### Table of volume per atom, effective electron mass and minimum direct gap, crystals that contain lithium

This table holds volume per atom, effective electron mass and minimum direct gap for 8 crystals that contain lithium, all calculated in SIESTA 5.4.2 at the LDA level.

| crystal | volume per atom (Å³) | electron mass (mₑ) | minimum direct gap (eV) |
|---|---|---|---|
| Li2GaBiO4 (P-3m1) | 13.54 | 0.297 | 2.27 |
| LiHS (Pmc2_1) | 14.48 | 0.442 | 3.01 |
| Li8SnO6 (R-3) | 8.57 | 0.644 | 4.07 |
| Li8PbO6 (R-3) | 9.08 | 0.700 | 2.55 |
| LiZnSb (P6_3mc) | 19.40 | 0.121 | 0.39 |
| NaLi5Bi2 (P3m1) | 21.38 | 0.282 | 0.67 |
| LiScCo4Se8 (F-43m) | 18.43 | 0.453 | 0.43 |
| Li2TaNbO6 (R3) | 10.20 | 1.125 | 3.44 |

At the top of the volume per atom range is NaLi5Bi2 with 21.38 Å³. At the bottom is Li8SnO6 with 8.57 Å³. A larger volume per atom generally goes with a smaller minimum direct gap, though not in every case. LiHS and Li2GaBiO4 go against this tendency. LiHS has the larger volume per atom (14.48 Å³ against 13.54 Å³), yet its minimum direct gap is larger: 3.01 eV against 2.27 eV. Mean volume per atom: 10.35 Å³ for the 4 crystals that contain oxygen, 18.42 Å³ for the rest.